The table lists the volume per atom, net spin moment per atom and formation energy of 9 crystals of three elements, calculated with PBE in VASP.

```
crystal             volume per atom (Å³)  net moment per atom (μB)  formation energy (eV/atom)
ZrTi2Ni9 (R-3m)                     12.2                       0.0                      -0.463
V5Ge3B (P6_3/mcm)                   12.8                       0.0                      -0.459
Y3Fe3Sb4 (Fdd2)                     22.3                       0.0                      -0.458
BaNi8As4 (I4/m)                     15.1                       0.0                      -0.430
K7VSb4 (Pmn2_1)                     38.8                       0.0                      -0.352
La7Co4Ni12 (I-42m)                  16.8                       0.2                      -0.253
CrFe12Si3 (Pm-3m)                   11.1                       1.2                      -0.231
Zr3CrCo8 (R3m)                      13.3                       0.7                      -0.215
Zr6Fe8Cu15 (Fm-3m)                  14.1                       0.6                      -0.014
```

A larger net spin moment per atom mostly goes with a higher formation energy in this table. CrFe12Si3 goes against this tendency. Its net spin moment per atom is larger than that of Zr6Fe8Cu15 (1.2 μB against 0.6 μB), yet its formation energy, -0.231 eV/atom, is lower than the -0.014 eV/atom of Zr6Fe8Cu15. A mean formation energy of -0.231 eV/atom is found for the 3 crystals that contain zirconium, and one of -0.364 eV/atom for the others.

Since PBE usually gives volumes slightly larger than measured, the densities it gives are slightly too low.